Using PBE in Quantum ESPRESSO, we computed the ionisation energy and minimum direct gap of 10 films with (10-10) faces. The table summarizes what came out.

<table>
<tr><th>crystal</th><th>crystal structure</th><th>film</th><th>ionisation energy (eV)</th><th>minimum direct gap (eV)</th></tr>
<tr><td>ScGa3N4(10-10)</td><td>–</td><td>11 Å, Sc at the surface</td><td>3.518</td><td>1.302</td></tr>
<tr><td>Sc2AlN3(10-10)</td><td>–</td><td>8 Å, Sc at the surface</td><td>3.903</td><td>0.832</td></tr>
<tr><td>Si(10-10)</td><td>R-3</td><td>8.9 Å, H-capped</td><td>4.696</td><td>1.164</td></tr>
<tr><td>AlGa2In3As3P3(10-10)</td><td>P31m</td><td>18.5 Å</td><td>4.753</td><td>0.677</td></tr>
<tr><td>SiC(10-10)</td><td>wurtzite</td><td>8.0 Å, H-capped</td><td>4.979</td><td>3.157</td></tr>
<tr><td>Zn3Se2O(10-10)</td><td>–</td><td>10 Å, O at the surface</td><td>5.483</td><td>0.919</td></tr>
<tr><td>K2PtF6(10-10)</td><td>P-3m1</td><td>20.4 Å</td><td>5.807</td><td>2.458</td></tr>
<tr><td>CdS(10-10)</td><td>P6_3mc</td><td>7.3 Å</td><td>5.827</td><td>1.373</td></tr>
<tr><td>Al4GaN5(10-10)</td><td>–</td><td>14 Å, Ga at the surface</td><td>5.868</td><td>2.560</td></tr>
<tr><td>Rb2SnF6(10-10)</td><td>P-3m1</td><td>16.1 Å</td><td>7.401</td><td>5.294</td></tr>
</table>

The largest minimum direct gap in the table belongs to Rb2SnF6(10-10), and the smallest minimum direct gap belongs to AlGa2In3As3P3(10-10). Sorting by minimum direct gap and by ionisation energy gives broadly similar orders, since crystals with a larger minimum direct gap tend to have a higher ionisation energy. ScGa3N4(10-10) and AlGa2In3As3P3(10-10) go against this tendency. The minimum direct gap of ScGa3N4(10-10) (1.302 eV) is larger than that of AlGa2In3As3P3(10-10) (0.677 eV), yet its ionisation energy (3.518 eV) is lower than the ionisation energy of AlGa2In3As3P3(10-10) (4.753 eV).